**Films with (11-20) faces, computed density of states near the Fermi level and work function**

Below are 12 films with (11-20) faces. For each, density of states near the Fermi level and work function were calculated with r2SCAN, using VASP. These calculations start from structures relaxed with another method, PBEsol.

```
crystal            crystal structure                    film  DOS within 0.2 eV of the Fermi level (states/eV per atom)  work function (eV)
Sr2N(11-20)                     R-3m                   9.5 Å                                                      0.355                2.18
YZrHCl(11-20)                    R3m                   5.3 Å                                                      0.931                2.94
SrGaCu2(11-20)                  R-3m                   6.4 Å                                                      0.633                3.50
NbN(11-20)                   WC type                   5.9 Å                                                      0.574                4.09
WMo6(11-20)                      R-3                  11.7 Å                                                      0.648                4.22
InAu2SnBi2(11-20)                R3m                   9.4 Å                                                      0.491                4.31
CoNiCu(11-20)                   P3m1                   3.7 Å                                                      0.681                4.35
Nb2CoCuSn2(11-20)               P3m1                   4.3 Å                                                      0.900                4.40
TaW2C3(11-20)                  P-6m2                   5.9 Å                                                      0.535                4.46
MnAlPt(11-20)               P6_3/mmc                   4.3 Å                                                      0.666                4.69
AuPd(11-20)                        –  8 Å, Pd at the surface                                                      0.928                5.05
CrB2(11-20)                   P6/mmm                   5.9 Å                                                      0.287                5.51
```

The work function varies without clear relation to the density of states near the Fermi level. For YZrHCl(11-20) and AuPd(11-20), the density of states near the Fermi level is close: 0.931 states/eV per atom and 0.928 states/eV per atom. The work function, however, is 2.94 eV for YZrHCl(11-20) and 5.05 eV for AuPd(11-20).